**Calculated electron affinity, ionisation energy and minimum direct gap of films that contain tin**

The table below lists the calculated electron affinity, ionisation energy and minimum direct gap of 13 films that contain tin. All values were obtained with PBE0@PBE in GPAW 26.7.0. The calculations start from structures that had already been relaxed with PBE.

```
crystal           crystal structure                   film  electron affinity (eV)  ionisation energy (eV)  minimum direct gap (eV)
K2Sn2SbAs(11-20)               P3m1                  4.3 Å                    1.95                    3.80                    1.866
GeSnN2(010)                    Ima2                 11.7 Å                    3.22                    5.12                    2.347
CdSn2O3(100)                   C2/m                  4.6 Å                    2.92                    5.36                    2.489
SnPbSe2(100)                 P4/nmm                  4.3 Å                    2.99                    5.52                    2.661
SnS(110)                       Pnma                  3.8 Å                    3.75                    6.01                    2.341
Cs2SnI6(111)                  Fm-3m                  7.0 Å                    4.67                    6.86                    2.200
HfSnS4(110)                  I4_1/a                  8.8 Å                    4.50                    6.92                    2.441
SnS2(001)                     Fd-3m                 10.6 Å                    4.54                    7.02                    2.484
Ge2SnN4(010)                 P2_1/m                  6.4 Å                    4.94                    7.18                    2.243
HfSnO4(010)                  P2_1/m                  7.0 Å                    3.64                    8.85                    5.325
SnSiO4(010)                    Cmmm                  6.5 Å                    5.35                    9.26                    3.950
SnO2(100)                         –  7 Å, O at the surface                    6.06                    9.61                    3.843
GeSnO4(100)                 P-42_1m                  4.7 Å                    5.04                    9.67                    4.631
```

Of all the entries, SnO2(100) reaches the largest electron affinity, 6.06 eV, whereas K2Sn2SbAs(11-20) shows the smallest, 1.95 eV. Crystals with a larger electron affinity tend to have a higher ionisation energy as well. Compare Cs2SnI6(111) with HfSnO4(010). The electron affinity is larger for Cs2SnI6(111) (4.67 eV against 3.64 eV), but the ionisation energy of Cs2SnI6(111) is lower (6.86 eV against 8.85 eV).